## The minimum direct gaps of crystals that contain tungsten, as calculated

Below, the minimum direct gaps are listed for 9 crystals that contain tungsten. These values were obtained from calculations with GLLB-SC in GPAW. All structures used here had first been relaxed with r2SCAN+rVV10. The mean atomic mass is listed for reference. It follows from the formula and is not a result of the calculations.

| crystal | structure | mean atomic mass (u) | minimum direct gap (eV) |
|---|---|---|---|
| W2Mo2Se7S | P3m1 | 95.4 | 0.88 |
| WTe2 | P6_3/mmc | 146.3 | 1.31 |
| W2Te2SeS | P3m1 | 122.3 | 1.32 |
| W2TeSe3 | P3m1 | 122.0 | 1.40 |
| WMoTeSe3 | Cm | 107.4 | 1.49 |
| WMo3Se8 | Pmm2 | 92.0 | 1.64 |
| WSe2 | P6_3/mmc | 113.9 | 1.89 |
| W4TeS7 | R3m | 90.6 | 2.08 |
| WCl6 | Im-3m | 56.6 | 3.38 |

The minimum direct gap and the mean atomic mass broadly run in opposite directions: the crystals with a larger minimum direct gap mostly have a lower mean atomic mass. Against this tendency, W2TeSe3 has a larger minimum direct gap than W2Mo2Se7S (1.40 eV against 0.88 eV) and still a higher mean atomic mass (122.0 u against 95.4 u). Of all crystals listed, WCl6 has the largest minimum direct gap, at 3.38 eV, and W2Mo2Se7S the smallest, at 0.88 eV.